The estimated Vickers hardness and transverse speed of sound of 7 crystals that contain indium are given in the table. All of them were obtained from calculations with PBEsol in ABINIT.

| crystal | structure | estimated Vickers hardness (GPa) | transverse speed of sound (km/s) |
|---|---|---|---|
| InSb | zinc blende | 3.0 | 1.885 |
| InAs | zinc blende | 3.9 | 2.160 |
| Al3InSb3As | R3m | 4.3 | 2.501 |
| Ga3InSb4 | P-4m2 | 3.9 | 2.148 |
| AlGaInN3 | P3m1 | 12.4 | 3.806 |
| Al2Ga3InP6 | P-4m2 | 6.9 | 3.527 |
| Ga2InP3 | I-4m2 | 6.6 | 3.143 |

There is a tendency for a higher transverse speed of sound to go with a higher estimated Vickers hardness. It is a tendency, not a strict rule. Of the crystals in the table, AlGaInN3 has the highest transverse speed of sound (3.806 km/s) and InSb the lowest transverse speed of sound (1.885 km/s). The 3 crystals that contain antimony have a mean transverse speed of sound of 2.178 km/s, the others one of 3.159 km/s.